We calculated the work function and density of states near the Fermi level for 8 films that contain barium, using r2SCAN in VASP 6.6.1, and collected the results in the table that follows. The starting point is a set of structures relaxed with PBEsol, a different method from the one behind these results.

```json
[
  {"crystal": "BaMg2(10-10)", "crystal structure": "–", "film": "11 Å, Mg at the surface", "work function (eV)": 2.37, "DOS within 0.2 eV of the Fermi level (states/eV per atom)": 0.90},
  {"crystal": "BaRu2SbAs(101)", "crystal structure": "–", "film": "8 Å, Sb at the surface", "work function (eV)": 4.43, "DOS within 0.2 eV of the Fermi level (states/eV per atom)": 0.86},
  {"crystal": "Ba4Mg7In(10-10)", "crystal structure": "–", "film": "11 Å, In at the surface", "work function (eV)": 2.41, "DOS within 0.2 eV of the Fermi level (states/eV per atom)": 0.86},
  {"crystal": "BaCo2Ge2(100)", "crystal structure": "I4/mmm", "film": "5.9 Å", "work function (eV)": 3.29, "DOS within 0.2 eV of the Fermi level (states/eV per atom)": 0.61},
  {"crystal": "BaCaGeSn(010)", "crystal structure": "–", "film": "9 Å, Ba at the surface", "work function (eV)": 2.85, "DOS within 0.2 eV of the Fermi level (states/eV per atom)": 0.55},
  {"crystal": "BaCu2BiAs(101)", "crystal structure": "–", "film": "8 Å, Bi at the surface", "work function (eV)": 4.62, "DOS within 0.2 eV of the Fermi level (states/eV per atom)": 0.48},
  {"crystal": "BaPb3(0001)", "crystal structure": "R-3m", "film": "14.3 Å", "work function (eV)": 3.15, "DOS within 0.2 eV of the Fermi level (states/eV per atom)": 0.42},
  {"crystal": "BaCaN(11-20)", "crystal structure": "–", "film": "7 Å, Ba at the surface", "work function (eV)": 1.98, "DOS within 0.2 eV of the Fermi level (states/eV per atom)": 0.40}
]
```

As far as this table goes, the density of states near the Fermi level and the work function have no clear connection. BaMg2(10-10) comes out with the highest density of states near the Fermi level in the table, 0.90 states/eV per atom, while BaCaN(11-20) has the lowest, 0.40 states/eV per atom.